### Calculated transverse speed of sound and effective electron mass for crystals that contain gallium

For this table we calculated the transverse speed of sound and effective electron mass of 9 crystals that contain gallium, using LDA as implemented in CP2K.

| crystal | structure | transverse speed of sound (km/s) | electron mass (mₑ) |
|---|---|---|---|
| Al2GaP3 | P3m1 | 4.13 | 0.332 |
| GaAl3As4 | P-43m | 3.22 | 0.140 |
| Ga2CuPS2 | I-4m2 | 3.16 | 0.102 |
| ScGa2InO6 | P-3m1 | 3.77 | 0.307 |
| GaCuTeS | Cc | 2.46 | 0.078 |
| Al2GaInO6 | R3 | 4.28 | 0.318 |
| GaAs | zinc blende | 2.91 | 0.025 |
| Al2GaInSb4 | Cm | 2.42 | 0.054 |
| Al3Ga2InP6 | P31m | 3.67 | 0.298 |

The highest transverse speed of sound in this set belongs to Al2GaInO6 (4.28 km/s). The lowest belongs to Al2GaInSb4 (2.42 km/s). On the whole, transverse speed of sound and effective electron mass rise together here: a higher transverse speed of sound usually comes with a larger effective electron mass. One exception is Al2GaInO6. Its transverse speed of sound is higher than that of Al2GaP3 (4.28 km/s against 4.13 km/s), yet its effective electron mass is smaller (0.318 mₑ against 0.332 mₑ).